Films with (001) faces: surface energy and mean nearest-neighbour distance

Listed here are 13 films with (001) faces with their surface energy and mean nearest-neighbour distance, all calculated with MEAM using LAMMPS 22 Jul 2025.

```
crystal        crystal structure    film  surface energy (J/m²)  mean nearest-neighbour distance (Å)
Pt2Mo(001)                  Immm  16.7 Å                  2.653                               2.7109
PtMo(001)                   Pmma   9.8 Å                  2.140                               2.7204
Al2Ni(001)                  Immm  16.0 Å                  1.125                               2.5356
Mo(001)                      bcc   6.3 Å                  2.947                               2.7245
Al(001)                      fcc   4.0 Å                  0.846                               2.8600
Ni2Cu3(001)                 C2/m   8.0 Å                  1.827                               2.4523
Fe2Co(001)                  Fmmm   6.0 Å                  2.407                               2.4295
Ni3Pd2(001)                 Immm  19.9 Å                  1.825                               2.5268
MnFe2Co2(001)               C2/m   4.5 Å                  2.152                               2.3610
TiN(001)               rock salt   8.4 Å                  1.775                               2.0762
Fe4Co(001)                I4/mmm  14.3 Å                  2.522                               2.4679
AlN(001)               rock salt  14.2 Å                  1.576                               2.0447
FeCo(001)                   Cmme   7.9 Å                  2.414                               2.4280
```

At 2.947 J/m², the surface energy of Mo(001) is the highest in the table. The surface energy of Al(001), at 0.846 J/m², is the lowest. In this table the mean nearest-neighbour distance and the surface energy show no clear relation. The mean surface energy is 1.182 J/m² for the 3 crystals that contain aluminium and 2.266 J/m² for the remainder.